The table below gives the volume per atom and band gap of 6 crystals of space group Fmmm, calculated with r2SCAN in VASP 6.6.1. The column of mean atomic mass follows directly from each formula rather than from the calculations.

| crystal | mean atomic mass (u) | volume per atom (Å³) | band gap (eV) |
|---|---|---|---|
| La3Ru8B6 | 75.89 | 14.05 | 0.00 |
| W3Mo2 | 148.68 | 15.87 | 0.00 |
| W2Mo | 154.54 | 15.88 | 0.00 |
| Ca7MgC16 | 20.71 | 16.72 | 2.24 |
| Cs2Pd2PtS4 | 89.11 | 27.16 | 1.48 |
| ZrSi4GeSn2O16 | 32.07 | 9.81 | 3.23 |

Where the mean atomic mass is higher, the band gap is generally smaller. The tendency does not hold for Cs2Pd2PtS4 and La3Ru8B6. Here the crystal with the higher mean atomic mass, Cs2Pd2PtS4 (89.11 u against 75.89 u), has the larger band gap (1.48 eV against 0.00 eV).